We calculate the formation energy and band gap of 11 crystals that contain oxygen with PBE in CP2K and collect the values in the table below. The mean atomic mass does not come from the calculations. It follows from the formula.

| crystal | structure | mean atomic mass (u) | formation energy (eV/atom) | band gap (eV) |
|---|---|---|---|---|
| ZrHf3O8 | C2/c | 63 | -3.53 | 4.396 |
| SrHfO3 | Imma | 63 | -3.44 | 4.074 |
| Ba3Ge2B6O16 | P-1 | 33 | -2.44 | 4.037 |
| LiTaGeO5 | Pnma | 43 | -2.32 | 3.851 |
| SnSiO4 | I4_1md | 35 | -1.86 | 1.816 |
| SiGeSn2O8 | Pmmm | 39 | -1.69 | 1.076 |
| WSi3O8 | Cmmm | 33 | -2.21 | 0.000 |
| Rb3PtO2 | P4_2/mnm | 81 | -0.90 | 0.000 |
| Nb3VO8 | C222 | 38 | -2.41 | 0.000 |
| Ba2CuTeO2 | P4/mmm | 83 | -1.67 | 0.000 |
| CuHgH2O2 | P-4m2 | 50 | -0.33 | 0.000 |

CuHgH2O2 has the highest formation energy in the table, -0.33 eV/atom, and ZrHf3O8 the lowest, -3.53 eV/atom. The table shows a tendency for the band gap to decrease as the formation energy increases. SnSiO4 breaks the pattern relative to Nb3VO8. Its formation energy is higher (-1.86 eV/atom against -2.41 eV/atom), and still its band gap is larger (1.816 eV against 0.000 eV). The formation energy barely separates Ba3Ge2B6O16 (-2.44 eV/atom) from Nb3VO8 (-2.41 eV/atom), while the band gap does: 4.037 eV against 0.000 eV.